# Calculated volume per atom and band gap for crystals that contain strontium

For 8 crystals that contain strontium we calculated the volume per atom and band gap with optB88-vdW, using SIESTA, and the results are collected in the following table.

| crystal | volume per atom (Å³) | band gap (eV) |
|---|---|---|
| SrSi2 (I4/mmm) | 28.645 | 0.0 |
| NaSrSb (half-Heusler) | 36.544 | 1.6 |
| SrPd2Ge2 (I4/mmm) | 20.621 | 0.0 |
| SrC2 (I4/mmm) | 19.090 | 1.6 |
| SrO (NiAs type) | 17.083 | 3.0 |
| BaSr3O4 (Pm-3m) | 18.507 | 2.5 |
| SrSnBr4 (P4/nmm) | 30.527 | 2.2 |
| Sr2HfTiO6 (C2/m) | 12.993 | 2.7 |

The band gap and the volume per atom mostly move in opposite directions here. Not every pair fits. NaSrSb has a band gap of 1.6 eV and SrSi2 one of 0.0 eV, so the band gap of NaSrSb is larger, but the volume per atom of NaSrSb is larger: 36.544 Å³, compared with 28.645 Å³ for SrSi2. A similar exception appears for SrSnBr4 and SrPd2Ge2. Here the band gap of SrSnBr4 is larger, 2.2 eV against 0.0 eV for SrPd2Ge2, but the volume per atom of SrSnBr4 is larger: 30.527 Å³ compared with 20.621 Å³. Averaged over the 3 crystals that contain oxygen, the band gap is 2.7 eV. For the rest it is 1.1 eV.